# The change in volume per atom, distance to the site's neighbours and substitution energy of tungsten-doped crystals

The change in volume per atom, distance to the site's neighbours and substitution energy of 12 tungsten-doped crystals are listed below. They were computed with SevenNet, using SevenNet-0.

```
crystal    crystal structure                     defect  change in volume (%)  mean distance to neighbours (Å)  substitution energy (eV)
V3Co                   Pm-3n  W-doped, cell of 32 atoms                 1.048                           2.7436                     0.123
Zr2Hf2N3                 R3m  W-doped, cell of 28 atoms                -0.585                           2.2409                     4.328
TaNb3C4                Pm-3m  W-doped, cell of 32 atoms                -0.394                           2.2500                     1.876
TaNbN2                 P-6m2  W-doped, cell of 32 atoms                -0.122                           2.2543                     2.106
Zr3Ti2Si3           P6_3/mcm  W-doped, cell of 32 atoms                -0.675                           2.6967                     0.565
HfTi4N5                 R-3m  W-doped, cell of 40 atoms                -0.744                           2.1791                     3.520
V2CN                  P4/mmm  W-doped, cell of 32 atoms                 2.158                           2.1115                     1.096
CrAl2Fe               P4/mmm  W-doped, cell of 32 atoms                 1.398                           2.7813                    -0.018
TaNbCN                  Amm2  W-doped, cell of 24 atoms                -0.631                           2.2885                     2.014
PbS                rock salt  W-doped, cell of 32 atoms                -1.577                           2.5147                     1.870
Nb2Cr2CN                P4mm  W-doped, cell of 24 atoms                -0.105                           2.1870                     1.298
TaV2             cubic Laves  W-doped, cell of 24 atoms                -0.549                           2.9526                    -0.218
```

Most crystals with a larger distance to the site's neighbours have a lower substitution energy. The rule is not strict. The tendency fails for W-doped TaNbN2 and W-doped V2CN. Of the two, W-doped TaNbN2 has the larger distance to the site's neighbours, with 2.2543 Å against 2.1115 Å. But the substitution energy of W-doped TaNbN2 is higher: 2.106 eV against 1.096 eV. The 6 crystals that contain nitrogen have a mean substitution energy of 2.394 eV. For the others, the mean is 0.700 eV. The pure elements serve as the source and sink of atoms. The defects themselves are neutral.